### Calculated Debye temperature, elastic constant C13, density and shear modulus of crystals of space group P4/mmm

The Debye temperature, elastic constant C13, density and shear modulus of 12 crystals of space group P4/mmm were calculated with MACE-MPA-0. The program was MACE 0.3.16. The results are in the table.

| crystal | elastic Debye temperature (K) | C13 (GPa) | density (g/cm³) | shear modulus (GPa) |
|---|---|---|---|---|
| Al4CuPt | 339.14 | 79.8 | 5.929 | 40.63 |
| NaLaHf2O6 | 454.64 | 108.8 | 7.378 | 79.46 |
| Ta3GaRu2 | 300.51 | 149.4 | 13.765 | 71.74 |
| TiTa2Ru3 | 305.56 | 172.7 | 12.760 | 65.74 |
| HfWC2 | 548.53 | 164.6 | 14.140 | 196.22 |
| BaSr2Hf3O9 | 486.89 | 82.0 | 7.617 | 97.95 |
| NiAgPt2 | 269.48 | 141.0 | 15.445 | 60.91 |
| KGdCo2O6 | 484.75 | 123.9 | 6.135 | 64.80 |
| Y3Zn2Cu | 280.46 | 46.5 | 5.710 | 32.41 |
| Ni2Si5 | 484.17 | 94.1 | 4.503 | 54.14 |
| NbCrCN | 599.36 | 106.0 | 7.116 | 107.60 |
| CuGe3TeSe3 | 270.65 | 22.9 | 6.028 | 31.77 |

- The density ranges from 4.503 g/cm³ for Ni2Si5 to 15.445 g/cm³ for NiAgPt2.
- There is a trend. A higher elastic constant C13 tends to go with a higher density.
- Not every pair follows the trend. Take TiTa2Ru3 and NiAgPt2, with an elastic constant C13 of 172.7 GPa and 141.0 GPa. The density values are 12.760 g/cm³ and 15.445 g/cm³. So the density of TiTa2Ru3 is lower, against the trend.
- Now group the crystals. Those that contain copper number 3. Their density averages 5.889 g/cm³, against 9.873 g/cm³ for the others.